### Band gap, effective hole mass, effective electron mass and volume per atom for a set of crystals that contain nitrogen

The table below lists the band gap, effective hole mass, effective electron mass and volume per atom of 11 crystals that contain nitrogen, calculated with vdW-DF-cx in SIESTA 5.4.2.

| crystal | band gap (eV) | hole mass (mₑ) | electron mass (mₑ) | volume per atom (Å³) |
|---|---|---|---|---|
| HfBN2Cl (I-4m2) | 2.818 | 0.952 | 1.22 | 13.41 |
| GaBN2 (P-6m2) | 1.438 | 0.546 | 0.78 | 11.99 |
| La3Si2N3O4 (Immm) | 1.103 | 0.967 | 0.48 | 11.84 |
| AlN (wurtzite) | 4.207 | 0.638 | 0.36 | 10.61 |
| Li4Si2PN3 (Amm2) | 0.505 | 0.920 | 0.35 | 17.17 |
| GaAlN2 (P3m1) | 2.788 | 0.626 | 0.22 | 11.13 |
| Al2GaInN4 (P-42m) | 1.960 | 0.468 | 0.20 | 12.04 |
| GaN (wurtzite) | 1.812 | 0.442 | 0.15 | 11.67 |
| Ga3P2N (Cmc2_1) | 1.470 | 0.305 | 0.13 | 17.27 |
| MgSnN2 (I-42d) | 0.999 | 0.340 | 0.13 | 14.44 |
| MgIn2GeN4 (I-4) | 0.812 | 0.304 | 0.10 | 13.98 |

As a rule, the effective electron mass tends to be larger where the effective hole mass is larger. Compare Li4Si2PN3 and GaBN2: Li4Si2PN3 has a larger effective hole mass, 0.920 mₑ against 0.546 mₑ, and still its effective electron mass of 0.35 mₑ is smaller than the 0.78 mₑ of GaBN2. HfBN2Cl and La3Si2N3O4 have nearly the same effective hole mass (0.952 mₑ and 0.967 mₑ), but clearly different effective electron mass: 1.22 mₑ against 0.48 mₑ. The effective electron mass ranges from 0.10 mₑ for MgIn2GeN4 to 1.22 mₑ for HfBN2Cl.